### Crystals that contain germanium: volume per atom and density of states near the Fermi level

For 14 crystals that contain germanium, volume per atom and density of states near the Fermi level were computed at the r2SCAN level using the unnamed code and are summarized in the table.

<table>
<tr><th>crystal</th><th>structure</th><th>volume per atom (Å³)</th><th>DOS within 0.2 eV of the Fermi level (states/eV per atom)</th></tr>
<tr><td>Ta2Si3Ge</td><td>F222</td><td>16.3</td><td>0.54</td></tr>
<tr><td>Pt4SiGe5</td><td>Imm2</td><td>21.8</td><td>0.43</td></tr>
<tr><td>ZrCuGe2</td><td>P4/nmm</td><td>16.5</td><td>0.39</td></tr>
<tr><td>GeSnPb2</td><td>P-6m2</td><td>34.8</td><td>0.39</td></tr>
<tr><td>CaCo2Ge2</td><td>I4/mmm</td><td>15.9</td><td>0.37</td></tr>
<tr><td>ZrPtGe2</td><td>Pmn2_1</td><td>18.0</td><td>0.36</td></tr>
<tr><td>ThPt2Ge2</td><td>P4/nmm</td><td>19.1</td><td>0.36</td></tr>
<tr><td>TiWGe</td><td>C2/m</td><td>16.2</td><td>0.36</td></tr>
<tr><td>LaAlGe</td><td>P-6m2</td><td>23.7</td><td>0.23</td></tr>
<tr><td>BaGe</td><td>Cmcm</td><td>33.1</td><td>0.22</td></tr>
<tr><td>Si4GeC3</td><td>P-4m2</td><td>12.4</td><td>0.16</td></tr>
<tr><td>SiGePb</td><td>C2/m</td><td>27.0</td><td>0.09</td></tr>
<tr><td>NaAlGe</td><td>P4/nmm</td><td>21.1</td><td>0.08</td></tr>
<tr><td>Ge3Sn</td><td>R3m</td><td>25.9</td><td>0.04</td></tr>
</table>

The largest volume per atom is found for GeSnPb2, the smallest volume per atom for Si4GeC3. No clear relation between density of states near the Fermi level and volume per atom is apparent in this set.